Results for crystals of space group I-4m2: minimum direct gaps

For 15 crystals of space group I-4m2, the minimum direct gaps were computed at the LDA level in Quantum ESPRESSO and are listed here. The crystal structures had been relaxed with PBE before these calculations. The mean atomic mass needed no calculation beyond the formula.

<table>
<tr><th>crystal</th><th>minimum direct gap (eV)</th><th>mean atomic mass (u)</th></tr>
<tr><td>Si2C3</td><td>1.5</td><td>18.44</td></tr>
<tr><td>ZrSiO4</td><td>3.4</td><td>30.55</td></tr>
<tr><td>Cd5Te2S3</td><td>0.2</td><td>91.34</td></tr>
<tr><td>HgPb4S5</td><td>0.9</td><td>118.97</td></tr>
<tr><td>ZrHfSi2O8</td><td>5.0</td><td>37.82</td></tr>
<tr><td>ZrHfTi2O8</td><td>3.4</td><td>41.12</td></tr>
<tr><td>Al2Ga3As5</td><td>0.5</td><td>63.77</td></tr>
<tr><td>Al2GaAs3</td><td>0.9</td><td>58.08</td></tr>
<tr><td>Al3As2P</td><td>1.7</td><td>43.63</td></tr>
<tr><td>Zn4HgS5</td><td>0.9</td><td>62.24</td></tr>
<tr><td>Al2Ga3P5</td><td>1.4</td><td>41.80</td></tr>
<tr><td>YSc2InN4</td><td>0.7</td><td>43.71</td></tr>
<tr><td>Al2Ga3N5</td><td>2.3</td><td>33.32</td></tr>
<tr><td>YSc2GaN4</td><td>0.6</td><td>38.07</td></tr>
<tr><td>AlGa2P3</td><td>1.6</td><td>43.23</td></tr>
</table>

There was a general trend in the table for the minimum direct gap to be smaller when the mean atomic mass was higher. An exception to this was found in ZrHfTi2O8 compared with Si2C3: 41.12 u against 18.44 u for the mean atomic mass, which is higher for ZrHfTi2O8, but 3.4 eV against 1.5 eV for the minimum direct gap, which is larger for ZrHfTi2O8. Of the crystals in the table, ZrHfSi2O8 had the largest minimum direct gap (5.0 eV) and Cd5Te2S3 the smallest minimum direct gap (0.2 eV).